The table lists the substitution energy, change in volume per atom and distance to the site's neighbours of 8 point defects in crystals that contain arsenic. All values were calculated with PBEsol in VASP.

```
crystal     crystal structure                                                               defect  substitution energy (eV)  change in volume (%)  mean distance to neighbours (Å)
FeNiAs4                  R-3m                                           Si-doped, cell of 24 atoms                      -0.3                  -1.2                           2.4120
AlIn4Sb4As                R3m                                           Mg-doped, cell of 30 atoms                       0.1                  -0.5                           2.7656
InAs                     R-3m  Cd-doped, +0.8% biaxial strain in the (111) plane, cell of 32 atoms                       0.4                  -0.4                           2.8389
SbAsTe2S                  R3m                                            P-doped, cell of 35 atoms                       0.6                  -0.3                           2.8028
GaB3SbAs3                Pmm2                                           Ge-doped, cell of 32 atoms                       0.9                   3.2                           2.5345
Ga2AsP                    R3m                                           Si-doped, cell of 32 atoms                       1.3                  -0.3                           2.3724
Ga2InAsP2                Imm2                                           Si-doped, cell of 30 atoms                       1.4                  -0.3                           2.4619
GaB5As3P3                P3m1                                           Ge-doped, cell of 36 atoms                       1.5                   3.4                           2.3258
```

The substitution energy is highest for Ge-doped GaB5As3P3, at 1.5 eV. It is lowest for Si-doped FeNiAs4, at -0.3 eV. There is a trend in the table. Crystals with a higher substitution energy tend to have a larger change in volume per atom. The trend does not hold for Si-doped Ga2InAsP2 and Ge-doped GaB3SbAs3. Si-doped Ga2InAsP2 has a substitution energy of 1.4 eV and Ge-doped GaB3SbAs3 one of 0.9 eV. Still, the change in volume per atom of Si-doped Ga2InAsP2 is smaller: -0.3 % against 3.2 %. All defects here are neutral. The energies assume that atoms are exchanged with the pure elements.